This table collects calculated values for 6 crystals that contain vanadium. The properties shown are mean nearest-neighbour distance, formation energy, effective electron mass and minimum direct gap, and every value comes from r2SCAN calculations in the unnamed plane-wave code.

```
crystal     structure  mean nearest-neighbour distance (Å)  formation energy (eV/atom)  electron mass (mₑ)  minimum direct gap (eV)
VGaO4            Cmmm                                1.874                      -2.238               0.824                      0.7
LuVO4        I4_1/amd                                1.795                      -3.253               1.168                      3.3
VFeP     half-Heusler                                2.296                      -0.645               0.456                      1.3
VBiSe4           Cmcm                                2.343                      -0.429               0.631                      0.7
Sc3V3N8           P-6                                1.820                      -1.233               2.053                      1.3
YScV2O8           I-4                                1.816                      -3.186               2.147                      2.9
```

There is a tendency in the table: where the mean nearest-neighbour distance is larger, the formation energy is usually higher as well. It is a tendency, not a strict law, so some crystals may not follow it. One exception is given by VGaO4 and Sc3V3N8, with values of mean nearest-neighbour distance of 1.874 Å and 1.820 Å and values of formation energy of -2.238 eV/atom and -1.233 eV/atom. Here the crystal with the larger mean nearest-neighbour distance, VGaO4, has the lower formation energy.

Of all the crystals in the table, VBiSe4 has the highest formation energy, at -0.429 eV/atom, and LuVO4 has the lowest formation energy, at -3.253 eV/atom. It is instructive to compare Sc3V3N8 with YScV2O8. Their mean nearest-neighbour distance is almost the same (1.820 Å and 1.816 Å), yet the formation energy is -1.233 eV/atom for Sc3V3N8 and -3.186 eV/atom for YScV2O8.